### Crystals of space group P-62m: density and volume per atom

This table collects calculated density and volume per atom for 7 crystals of space group P-62m, obtained with PBE in VASP 6.6.1. The mean atomic mass is taken from the formula, so it is not an output of the calculations. Volumes calculated with PBE are usually slightly larger than measured ones, which makes the densities slightly too low.

| crystal | density (g/cm³) | volume per atom (Å³) | mean atomic mass (u) |
|---|---|---|---|
| Zr6InPb2 | 8.34 | 23.8 | 119.62 |
| GaAs5 | 6.03 | 20.4 | 74.06 |
| As5S | 5.62 | 20.0 | 67.78 |
| Mg5Te3 | 4.01 | 26.1 | 63.04 |
| Zr2B3 | 3.70 | 19.3 | 42.98 |
| Mg2BeS3 | 2.24 | 19.0 | 25.63 |
| KC | 1.18 | 35.9 | 25.55 |

Among these crystals, the volume per atom is largest for KC (35.9 Å³) and smallest for Mg2BeS3 (19.0 Å³). No clear connection between the volume per atom and the density can be seen in this table. A crystal's density is its mean atomic mass over its volume per atom. For masses in u and volumes in Å³, the factor 1.6605 converts this ratio to g/cm³.